Results for crystals that contain selenium: Young's modulus and density

The following table holds calculated values of the Young's modulus and density for 12 crystals that contain selenium. The calculations were done with PET-OMat-S+D3(BJ) in UPET 0.3.1.

```
crystal        structure  Young's modulus (GPa)  density (g/cm³)
Hf2Se3S             C2/m                     68              7.3
Bi2Sb4Te6Se3        C2/m                     40              6.9
Zn3HgSe4              Pm                     58              6.1
InSe                 R3m                     38              5.5
In2SeS              Pnma                     40              5.1
Ba3Se2S            P-6m2                     52              4.8
CaSc2Te2Se2         P2/m                     70              4.7
Sr3Se2S            P-6m2                     68              4.3
Al3Ga2InSe4S2         Cm                     43              4.1
Ca2Mg4Se3S3         P2/c                    112              3.5
K8Se3S             Pm-3m                     18              2.2
K8SeS3             Pm-3m                     22              2.0
```

The Young's modulus ranges from 18 GPa for K8Se3S to 112 GPa for Ca2Mg4Se3S3. No clear relation between the Young's modulus and the density can be seen in this table.